We consider 6 crystals of space group R-3m that contain iodine. Their band gaps were calculated at the HSE06@PBE level with GPAW 26.7.0 and are listed in the table. Prior to these calculations, the structures were relaxed with PBEsol. Unlike the other columns, the mean atomic mass is fixed by the formula and was not calculated.

| crystal | mean atomic mass (u) | band gap (eV) |
|---|---|---|
| Cs3RbI2Br2 | 112.2 | 4.843 |
| KLiI2O8 | 35.7 | 4.188 |
| Cs4ZrHfI12 | 129.1 | 2.995 |
| Ca2AsI | 70.5 | 2.239 |
| Sr2AsI | 94.3 | 2.115 |
| Ba2IN | 103.9 | 2.024 |

Within this table, the band gap and the mean atomic mass show no clear relation. The values of the band gap span a range between Ba2IN, at 2.024 eV, and Cs3RbI2Br2, at 4.843 eV.